Table of band gap on the k-point mesh and net spin moment per atom for crystals that contain silver

For 11 crystals that contain silver, I calculated the band gap on the k-point mesh and net spin moment per atom with PBE+U as implemented in VASP. The results are collected in the following table. Gaps under 0.1 eV are given as zero. I derived the mean atomic mass from the chemical formula, not from the calculations.

```
crystal       structure  gap on the k-point mesh (eV)  net moment per atom (μB)  mean atomic mass (u)
Eu2TaAg3N4         C2/c                          0.52                      1.40                  86.5
CoAg2F4            Pbam                          0.89                      0.43                  50.1
CrCdAgF6          P-31c                          1.87                      0.33                  42.9
CrAgF5           P2_1/c                          0.22                      0.29                  36.4
V3Ag2SbO8          C2/m                          0.81                      0.14                  44.2
Sr4V2AgO9          Fmm2                          0.00                      0.07                  44.0
Eu2Ga10AgSi2     P4/nbm                          0.00                      0.00                  77.7
Mn3CoAg2O8          R3m                          0.43                      0.00                  40.5
Cs2FeAg3O4         Ibam                          0.42                      0.00                  70.9
Eu2Ga7Ag          P-4m2                          0.00                      0.00                  90.0
RbCoAgO2           Cccm                          0.17                      0.00                  56.9
```

Averaged over the 5 crystals that contain oxygen, the net spin moment per atom is 0.04 μB. For the remaining crystals, the mean is 0.41 μB. There is a general tendency for the band gap on the k-point mesh to be larger when the net spin moment per atom is larger. The tendency does not hold for Sr4V2AgO9 and Mn3CoAg2O8. The net spin moment per atom of Sr4V2AgO9 is larger (0.07 μB, against 0.00 μB for Mn3CoAg2O8). Its band gap on the k-point mesh is smaller (0.00 eV, against 0.43 eV).